Listed below are 11 crystals that contain sodium and their volume per atom, longitudinal speed of sound and Debye temperature, each computed in UPET with PET-OMat-S+D3(BJ).

| crystal | structure | volume per atom (Å³) | longitudinal speed of sound (km/s) | elastic Debye temperature (K) |
|---|---|---|---|---|
| Na2GaCoO4 | C2/m | 9.853 | 6.95 | 630.5 |
| NaLi5Sb2 | P3m1 | 19.843 | 4.36 | 327.6 |
| K2Na2H4SeS3 | Cm | 20.008 | 3.51 | 206.1 |
| Na4SeS5 | Cm | 20.629 | 4.20 | 263.1 |
| NaLi5Bi2 | P3m1 | 21.144 | 3.41 | 250.1 |
| Na2S | antifluorite | 22.256 | 5.43 | 350.6 |
| NaBeBi | P6_3/mmc | 23.481 | 3.60 | 258.2 |
| Na2MgSe2 | Ibam | 24.408 | 3.71 | 215.4 |
| Na2CdSe2 | Ibam | 25.263 | 3.18 | 187.8 |
| Cs2NaScCl6 | Fm-3m | 28.830 | 3.62 | 225.1 |
| NaIn2AgSe4 | I-4 | 28.923 | 3.22 | 145.0 |

The smallest volume per atom was calculated for Na2GaCoO4, 9.853 Å³, whereas NaIn2AgSe4 reaches the largest volume per atom in the set, 28.923 Å³. The Debye temperatures roughly run against the volumes per atom, with the lower Debye temperatures found mostly among the crystals of larger volume per atom. This does not hold for NaBeBi compared with K2Na2H4SeS3. With a larger volume per atom, 23.481 Å³ versus 20.008 Å³, NaBeBi nonetheless has a higher Debye temperature, 258.2 K versus 206.1 K.